## Computed minimum direct gaps of crystals that contain chlorine

Calculations with PBEsol+D3(BJ) in GPAW gave minimum direct gaps for 19 crystals that contain chlorine. The table collects the results. Before these calculations, all structures were relaxed with PBE+D3(BJ). The mean atomic mass is taken from the formula, not from the calculations.

<table>
<tr><th>crystal</th><th>structure</th><th>mean atomic mass (u)</th><th>minimum direct gap (eV)</th></tr>
<tr><td>GaSbI3Cl3</td><td>P3</td><td>85</td><td>1.763</td></tr>
<tr><td>Au2BrCl</td><td>I4_1md</td><td>127</td><td>1.726</td></tr>
<tr><td>Li4I3Cl</td><td>P3m1</td><td>55</td><td>4.232</td></tr>
<tr><td>CdHgCl4</td><td>P-4m2</td><td>76</td><td>1.848</td></tr>
<tr><td>InAgCl4</td><td>C2/m</td><td>61</td><td>1.758</td></tr>
<tr><td>Bi2BrClO2</td><td>P2_1/m</td><td>94</td><td>2.223</td></tr>
<tr><td>MgHgCl4</td><td>P-4m2</td><td>61</td><td>2.371</td></tr>
<tr><td>InAuCl4</td><td>C2/m</td><td>76</td><td>0.840</td></tr>
<tr><td>Cd2Hg2I5Cl3</td><td>Pmm2</td><td>114</td><td>1.119</td></tr>
<tr><td>InSbI3Cl3</td><td>P3</td><td>90</td><td>1.967</td></tr>
<tr><td>CdCl2</td><td>R-3m</td><td>61</td><td>3.490</td></tr>
<tr><td>Mg2CdCl6</td><td>C2/m</td><td>42</td><td>4.021</td></tr>
<tr><td>In4I3Cl</td><td>P3m1</td><td>109</td><td>1.351</td></tr>
<tr><td>CaCdCl4</td><td>C2/m</td><td>49</td><td>3.665</td></tr>
<tr><td>BiTeCl</td><td>P6_3mc</td><td>124</td><td>1.144</td></tr>
<tr><td>MgCdCl4</td><td>C2/m</td><td>46</td><td>3.929</td></tr>
<tr><td>BiSbI3Cl3</td><td>P3</td><td>102</td><td>2.123</td></tr>
<tr><td>BiClO</td><td>P4/nmm</td><td>87</td><td>2.840</td></tr>
<tr><td>LiBiCl4</td><td>C2/m</td><td>60</td><td>2.935</td></tr>
</table>

A larger minimum direct gap mostly goes with a lower mean atomic mass. This is a tendency, not a strict rule. The tendency fails for BiSbI3Cl3 and InAuCl4. The minimum direct gap is 2.123 eV for BiSbI3Cl3 and 0.840 eV for InAuCl4. The mean atomic mass is 102 u for BiSbI3Cl3 and 76 u for InAuCl4, so that of BiSbI3Cl3 is higher.

Bi2BrClO2 and InAgCl4 likewise run against the tendency. The minimum direct gap of Bi2BrClO2, 2.223 eV, is larger than that of InAgCl4, 1.758 eV. The mean atomic mass of Bi2BrClO2, 94 u, is still higher than that of InAgCl4, 61 u. For Au2BrCl the minimum direct gap is 1.726 eV, close to the 1.758 eV of InAgCl4. The mean atomic mass of Au2BrCl, 127 u, differs clearly from the 61 u of InAgCl4. The minimum direct gap is largest for Li4I3Cl (4.232 eV). It is smallest for InAuCl4 (0.840 eV).